Calculated values of volume per atom and density are given for 8 crystals that contain iridium. All calculations were carried out in VASP at the revTPSS level.

| crystal | structure | volume per atom (Å³) | density (g/cm³) |
|---|---|---|---|
| IrRu4W | Amm2 | 13.776 | 15.677 |
| IrSb3 | Im-3 | 24.946 | 9.277 |
| PdIrGe | Pm | 14.785 | 13.899 |
| AlIr | CsCl type | 13.361 | 13.621 |
| LaIr3Si2 | P6/mmm | 16.571 | 12.889 |
| Al6CuIr | P-6m2 | 15.214 | 5.698 |
| ZrIr2MoSi2 | Pmc2_1 | 14.862 | 11.691 |
| LaIrGe | I4_1md | 22.261 | 10.039 |

When the crystals are compared in pairs, the one with the higher density usually has the smaller volume per atom. A counterexample is LaIrGe, whose density (10.039 g/cm³) is higher than that of Al6CuIr (5.698 g/cm³) but whose volume per atom (22.261 Å³) is larger than the value for Al6CuIr (15.214 Å³). Although LaIrGe has the larger volume per atom, it is the denser of the two, because its atoms are heavier on average: 135 u against 52 u for Al6CuIr. The smallest volume per atom was calculated for AlIr, 13.361 Å³, whereas IrSb3 reaches the largest volume per atom in the set, 24.946 Å³.